Calculated mean nearest-neighbour distance, density of states near the Fermi level and work function of single layers

With PBEsol in the unnamed plane-wave code, the mean nearest-neighbour distance, density of states near the Fermi level and work function were calculated for 10 single layers. The table collects the results.

| crystal | mean nearest-neighbour distance (Å) | DOS within 0.2 eV of the Fermi level (states/eV per atom) | work function (eV) |
|---|---|---|---|
| ZrTiVS6 | 2.3891 | 0.50 | 5.74 |
| PtMoS4 | 2.3919 | 0.73 | 5.21 |
| Zr2VWS8 | 2.4208 | 0.58 | 5.53 |
| TiTa4S10 | 2.4379 | 0.64 | 5.99 |
| TaSnS4 | 2.4775 | 0.42 | 5.51 |
| NbSnS4 | 2.4857 | 0.45 | 5.69 |
| TiMoTe4 | 2.7231 | 0.68 | 4.87 |
| TiTe2 | 2.7442 | 0.49 | 4.85 |
| Zr2VWTe8 | 2.7555 | 0.61 | 4.66 |
| In2SnTe4 | 2.9542 | 0.26 | 5.00 |

The largest mean nearest-neighbour distance in the table belongs to In2SnTe4, at 2.9542 Å, and the smallest to ZrTiVS6, at 2.3891 Å. On the whole, work function and mean nearest-neighbour distance move in opposite directions: where the work function is larger, the mean nearest-neighbour distance tends to be smaller. One exception is NbSnS4: its work function is larger than that of PtMoS4 (5.69 eV against 5.21 eV), yet its mean nearest-neighbour distance is larger, at 2.4857 Å against 2.3919 Å.